The table lists the maximum atomic spin moment and mean nearest-neighbour distance of 10 crystals of two elements. All values were calculated with PBEsol in GPAW 26.7.0.

| crystal | structure | max. spin moment of an atom (μB) | mean nearest-neighbour distance (Å) |
|---|---|---|---|
| FeGe | P2_13 | 1.093 | 2.3504 |
| CoCu3 | Pmm2 | 1.445 | 2.4525 |
| CdCo | WC type | 1.533 | 2.7296 |
| VAu4 | I4/m | 1.655 | 2.8129 |
| Mn15Co | Pm-3m | 1.686 | 2.4117 |
| FeMo | Cmmm | 2.033 | 2.5752 |
| Mn3Fe4 | R-3m | 2.048 | 2.3976 |
| Fe13Co3 | P4/mmm | 2.476 | 2.4321 |
| FeCo | CsCl type | 2.742 | 2.4344 |
| FeAg3 | Cu3Au type | 2.911 | 2.8151 |

No consistent relation between the maximum atomic spin moment and the mean nearest-neighbour distance appears in this set. Of all entries, FeAg3 has the largest mean nearest-neighbour distance: 2.8151 Å. At the other end is FeGe, with 2.3504 Å.